### Zirconium-doped crystals that contain oxygen: change in volume per atom, gap between filled and empty levels and distance to the site's neighbours

Listed here are 10 zirconium-doped crystals that contain oxygen with their change in volume per atom, gap between filled and empty levels and distance to the site's neighbours. The values come from calculations with PBE, run in VASP 6.6.1.

| crystal | crystal structure | defect | change in volume (%) | gap between filled and empty levels (eV) | mean distance to neighbours (Å) |
|---|---|---|---|---|---|
| HfO2 | P4_2/nmc | Zr-doped, cell of 24 atoms | 0.4 | 4.505 | 2.08 |
| BaSnO3 | cubic perovskite | Zr-doped, cell of 40 atoms | 0.4 | 1.365 | 2.10 |
| BaTiO3 | Cmm2 | Zr-doped, +3% biaxial strain in the (110) plane, cell of 30 atoms | 1.1 | 1.901 | 2.00 |
| CaSc2SnO6 | R3 | Zr-doped, cell of 40 atoms | 1.2 | 0.000 | 2.13 |
| GaInO3 | R32 | Zr-doped, cell of 40 atoms | 1.2 | 0.000 | 2.14 |
| LiTaO3 | R3c | Zr-doped, cell of 40 atoms | 1.3 | 0.000 | 2.10 |
| LuTaO4 | P2/c | Zr-doped, cell of 24 atoms | 1.6 | 0.000 | 2.12 |
| ScNbO4 | Pmc2_1 | Zr-doped, cell of 24 atoms | 2.1 | 0.000 | 2.18 |
| BaSrTi2O6 | Imm2 | Zr-doped, cell of 40 atoms | 2.2 | 2.393 | 2.09 |
| Al2O3 | C2/m | Zr-doped, cell of 30 atoms | 3.3 | 0.437 | 2.05 |

In most cases, a crystal whose gap between filled and empty levels is larger has a smaller distance to the site's neighbours. Against the trend, Zr-doped HfO2 combines a larger gap between filled and empty levels than Zr-doped BaTiO3 (4.505 eV versus 1.901 eV) with a larger distance to the site's neighbours (2.08 Å versus 2.00 Å).